**Crystals of space group P-6m2: maximum atomic spin moment and density of states near the Fermi level**

The table lists the maximum atomic spin moment and density of states near the Fermi level of 6 crystals of space group P-6m2, calculated with optB88-vdW in SIESTA. Structural relaxation was done beforehand with PBEsol, a different method from that of the calculations themselves.

```
crystal,max. spin moment of an atom (μB),DOS within 0.2 eV of the Fermi level (states/eV per atom)
Mn2CoRhGe2,2.7,0.700
CoRu5,1.1,0.919
Ca3TiAs2C,0.8,0.566
Mn2ZnCoGe2,2.6,0.580
Mn2CoRuGe2,2.5,0.712
Mn2CoIrGe2,2.7,0.706
```

Knowing the density of states near the Fermi level of a crystal in this table says little about its maximum atomic spin moment.